This covers 8 sheets that contain lead. For each one the table gives ionisation energy, electron affinity and band gap, calculated with r2SCAN in VASP. The structures were relaxed first, with rev-vdW-DF2. These calculations used them as they were.

```
crystal,form,ionisation energy (eV),electron affinity (eV),band gap (eV)
PbSeO3,single layer,6.22,2.0,4.182
PbCl2,"parallel, Cl over a deeper Cl",7.56,4.2,3.342
Pb3SO6,single layer,6.23,3.1,3.151
PbBr2,4 layers,7.16,4.2,2.990
SnPbO2,single layer,4.86,1.9,2.966
PbO,4 layers,4.28,2.4,1.860
PbSe,3 layers,4.59,3.3,1.330
PbSb2Te4,2 layers,4.82,4.3,0.532
```

Crystals with a higher ionisation energy mostly have a larger band gap as well. It's a tendency, not a rule. PbBr2 and PbSeO3 go against this. PbBr2 has the higher ionisation energy of the two (7.16 eV against 6.22 eV), but its band gap is smaller: 2.990 eV against 4.182 eV.